# Calculated minimum direct gaps for crystals of space group R-3c

We calculate the minimum direct gaps of 10 crystals of space group R-3c with PBEsol in FLEUR MaX-R8.1 and collect the values in the table below. We take the crystal structures from an earlier relaxation with r2SCAN. Unlike the other columns, the mean atomic mass follows directly from the formula.

```
crystal  minimum direct gap (eV)  mean atomic mass (u)
Al2O3                        6.1                  20.4
TeO3                         1.5                  43.9
ScAlO3                       4.0                  24.0
Ca4PdO6                      1.8                  33.0
LaAlSe3                      0.6                  80.6
LaAlS3                       1.3                  52.4
LaAlO3                       3.8                  42.8
Ga2O3                        3.0                  37.5
LaGaO3                       3.8                  51.3
Bi2O3                        2.6                  93.2
```

- Al2O3 has the largest minimum direct gap in the table, 6.1 eV, and LaAlSe3 the smallest, 0.6 eV.
- In most pairs of crystals, the one with the higher mean atomic mass has the smaller minimum direct gap.
- LaGaO3 breaks the pattern relative to Ca4PdO6. Its mean atomic mass is higher (51.3 u against 33.0 u), and still its minimum direct gap is larger (3.8 eV against 1.8 eV).